### Effective electron mass, density and minimum direct gap of crystals of space group C2/m

The table lists the effective electron mass, density and minimum direct gap of 9 crystals of space group C2/m, calculated with r2SCAN+rVV10 in the unnamed plane-wave code.

```
crystal     electron mass (mₑ)  density (g/cm³)  minimum direct gap (eV)
GeSnBi4Te8               0.144            7.284                    0.755
HfPtS4                   0.399            6.635                    1.065
Ti3Pb2O8                 1.415            6.435                    2.051
PtSnS4                   0.444            5.749                    1.550
PbSbS2Br                 0.351            5.573                    1.628
ZrPtS4                   0.410            5.445                    0.998
Pt2Sn3S10                0.706            5.391                    1.789
Sc6InN7                  0.363            4.983                    1.313
Ba2SiN2Cl2               0.499            3.689                    3.432
```

- Crystals with a larger minimum direct gap mostly had a larger effective electron mass as well.
- One exception was PbSbS2Br: its minimum direct gap was larger than that of ZrPtS4 (1.628 eV against 0.998 eV), yet its effective electron mass was smaller (0.351 mₑ against 0.410 mₑ).
- At 1.415 mₑ, Ti3Pb2O8 showed the largest effective electron mass of the table. GeSnBi4Te8 showed the smallest effective electron mass, at 0.144 mₑ.